Mean nearest-neighbour distance, formation energy and density for a set of crystals that contain hafnium

Please find below the mean nearest-neighbour distance, formation energy and density of 11 crystals that contain hafnium, which I calculated with PBE in VASP.

\begin{tabular}{lrrr}
\hline
crystal & mean nearest-neighbour distance (Å) & formation energy (eV/atom) & density (g/cm³) \\
\hline
Y2HfTiO7 (C2/m) & 1.9611 & -3.460 & 4.947 \\
HfTiCo2Si2 (P2\_1/m) & 2.4174 & -0.828 & 8.056 \\
ZrHfTi2Si2Ge2 (Pm) & 2.5897 & -0.731 & 6.987 \\
Hf3SiO8 (Pmm2) & 1.9033 & -3.105 & 8.685 \\
ZrHfCu2 (Pmma) & 2.6513 & -0.127 & 9.478 \\
HfTi2Ta3N6 (Pmm2) & 2.1748 & -1.322 & 11.779 \\
HfNi3 (P6\_3/mmc) & 2.5246 & -0.528 & 11.381 \\
Hf2NbSiO8 (Cmm2) & 1.9262 & -2.957 & 7.445 \\
HfMoCN (R3m) & 2.2003 & -0.777 & 11.151 \\
HfNbPb2O6 (I4/m) & 2.1791 & -2.268 & 9.357 \\
Hf12CoAgBi4 (P-62m) & 2.8268 & -0.188 & 13.132 \\
\hline
\end{tabular}

At -0.127 eV/atom, the formation energy of ZrHfCu2 is the highest in the table. That of Y2HfTiO7, at -3.460 eV/atom, is the lowest. The mean nearest-neighbour distance and the formation energy tend to rise together: crystals with a larger mean nearest-neighbour distance mostly show a higher formation energy. This does not hold for Y2HfTiO7 and Hf3SiO8. The mean nearest-neighbour distance of Y2HfTiO7 is larger, at 1.9611 Å against 1.9033 Å, but its formation energy is lower, at -3.460 eV/atom against -3.105 eV/atom. HfMoCN and HfNbPb2O6 have nearly the same mean nearest-neighbour distance (2.2003 Å and 2.1791 Å) but clearly different values of formation energy (-0.777 eV/atom and -2.268 eV/atom). Of the crystals in the table, 4 contain oxygen. Their mean formation energy is -2.947 eV/atom, while that of the others is -0.643 eV/atom.